## Values of Debye temperature, refractive index, volume per atom and minimum direct gap for crystals that contain oxygen

For 18 crystals that contain oxygen, the table gives the Debye temperature, refractive index, volume per atom and minimum direct gap, all calculated in VASP at the PBEsol level.

| crystal | structure | elastic Debye temperature (K) | long-wavelength refractive index | volume per atom (Å³) | minimum direct gap (eV) |
|---|---|---|---|---|---|
| BaSrCu4O4 | I-4m2 | 276 | 2.5 | 15.401 | 1.586 |
| WMoPb2O8 | I-4 | 251 | 2.3 | 14.756 | 2.852 |
| LuScO3 | P2_1/m | 369 | 2.2 | 11.793 | 4.070 |
| ZnSiO3 | Pnma | 834 | 2.0 | 8.319 | 3.726 |
| NaYSO | Pmm2 | 186 | 2.0 | 22.379 | 1.952 |
| Li2MoO4 | spinel | 474 | 1.9 | 10.567 | 3.958 |
| Sr2HfPbO6 | Fm-3m | 428 | 2.2 | 14.365 | 2.595 |
| BaSrO2 | P-6m2 | 323 | 2.1 | 18.216 | 2.845 |
| MgIn4CdO8 | F-43m | 397 | 2.1 | 13.408 | 1.451 |
| Mg2ZnCdO4 | P-4m2 | 387 | 2.1 | 12.850 | 1.312 |
| SiGeSn2O8 | Imm2 | 606 | 2.1 | 10.430 | 1.642 |
| Sr2HfTiO6 | Fm-3m | 574 | 2.3 | 12.741 | 2.491 |
| Hf2SiGeO8 | Cmmm | 612 | 2.1 | 10.500 | 1.576 |
| MgZnO2 | Pmc2_1 | 465 | 1.9 | 11.855 | 2.020 |
| LuTaO4 | Cmmm | 442 | 2.3 | 12.755 | 2.632 |
| KNaTa2O6 | Amm2 | 591 | 2.3 | 12.509 | 2.320 |
| HfGeO3 | cubic perovskite | 460 | 2.9 | 13.320 | 1.833 |
| KLaSn2O6 | P4/mmm | 518 | 2.1 | 13.396 | 2.013 |

The Debye temperature ranges from 186 K for NaYSO up to 834 K for ZnSiO3. On the whole, a higher Debye temperature goes along with a smaller volume per atom in this table.

Not every pair fits. The Debye temperature of KLaSn2O6 is higher than that of LuScO3 (518 K against 369 K), and still the volume per atom of KLaSn2O6 is larger (13.396 Å³ against 11.793 Å³). The 3 crystals that contain silicon have a mean Debye temperature of 684 K, the others one of 409 K.